### Table of Poisson's ratio, static permittivity and electronic permittivity for crystals that contain hafnium

For 11 crystals that contain hafnium, the Poisson's ratio, static permittivity and electronic permittivity were calculated with PBEsol using VASP. The results are collected in the following table. These calculations do not establish that each of the crystals can be prepared, and some have so far been described only on paper.

```
crystal       structure  Poisson's ratio  static relative permittivity  electronic relative permittivity
Zr3HfO8            C222             0.40                         14.78                             4.391
Y2Hf2O7            C2/m             0.38                          9.92                             3.674
ZrHfGe2O8            P2             0.37                         14.61                             4.298
ZrHfO4            P-4m2             0.33                         55.29                             5.365
HfNF       half-Heusler             0.33                         28.30                             6.068
HfCdO3              R3c             0.32                         24.92                             4.999
HfSiSn2O8          Immm             0.30                         25.08                             4.399
HfCoBi     half-Heusler             0.28                         27.92                            19.758
HfSi4C5             I-4             0.28                         13.74                             9.590
Hf2SiGeO8          Cmm2             0.27                         28.44                             4.541
HfTiSe2S2            C2             0.25                          9.83                             7.064
```

The highest Poisson's ratio in the table belongs to Zr3HfO8 (0.40), whereas the lowest Poisson's ratio is found for HfTiSe2S2 (0.25). Crystals with a higher Poisson's ratio tend to have a lower electronic permittivity, although the relation is not strict. A counterexample is provided by HfNF and Hf2SiGeO8. The former has the higher Poisson's ratio, 0.33 as opposed to 0.27, but the higher electronic permittivity, 6.068 as opposed to 4.541. A comparison of group means shows that the 3 crystals that contain zirconium average 0.37 in Poisson's ratio, and the others 0.30.